This table holds effective electron mass, effective hole mass and band gap of 8 crystals of three elements. None of it is measured. I calculated everything with PBE in PySCF. All structures had been relaxed with PBEsol first. Unlike the other columns, the mean atomic mass needs no calculation. The formula gives it.

```
crystal           electron mass (mₑ)  hole mass (mₑ)  band gap (eV)  mean atomic mass (u)
RbBr2F (P4/mmm)                  0.4           1.696           1.42                    66
Ga2AsP (P3m1)                    0.1           0.165           0.87                    61
Ca3PCl3 (Pm-3m)                  0.4           0.419           1.83                    37
ZrSnO3 (P4mm)                    0.3           0.511           1.33                    52
BaPbTe2 (P4/mmm)                 0.1           0.333           0.85                   150
HgPbSe2 (P3m1)                   0.1           0.487           0.38                   141
In2IBr (C2/m)                    0.2           0.241           0.91                   109
Al6As5P (P3m1)                   0.4           0.268           1.52                    47
```

Of all entries, Ca3PCl3 has the largest band gap (1.83 eV) and HgPbSe2 the smallest (0.38 eV). Where the effective electron mass is larger, the band gap is mostly larger as well.